## Band gap, mean nearest-neighbour distance and density for crystals of space group Imm2 that contain oxygen

Below are band gap, mean nearest-neighbour distance and density for 8 crystals of space group Imm2 that contain oxygen. The values were computed with PBE, using the unnamed code. The mean atomic mass is not a calculated result. It follows from the formula.

\begin{tabular}{lrrrr}
\hline
crystal & band gap (eV) & mean nearest-neighbour distance (Å) & density (g/cm³) & mean atomic mass (u) \\
\hline
BaRu2PbO6 & 0.000 & 2.134 & 8.2 & 64.3 \\
ZnCd2O3 & 0.000 & 2.072 & 6.2 & 56.4 \\
HfTiTaO6 & 0.000 & 2.125 & 8.9 & 55.9 \\
SrTi2PbO6 & 2.389 & 2.013 & 6.4 & 48.7 \\
HfTiMoO6 & 0.385 & 2.121 & 7.6 & 46.5 \\
HfNbSiO6 & 0.000 & 1.989 & 7.3 & 43.9 \\
Ge2N2O & 2.449 & 1.809 & 4.4 & 37.9 \\
MgZn2O3 & 1.437 & 1.990 & 4.6 & 33.8 \\
\hline
\end{tabular}

- Density and band gap tend to move in opposite directions: where density is higher, band gap is mostly smaller.
- HfTiMoO6 and ZnCd2O3 depart from this. The density of HfTiMoO6 is higher (7.6 g/cm³ against 6.2 g/cm³), but its band gap is larger (0.385 eV against 0.000 eV).
- Of the crystals listed, 3 contain hafnium. Their mean band gap is 0.128 eV, against 1.255 eV for the others.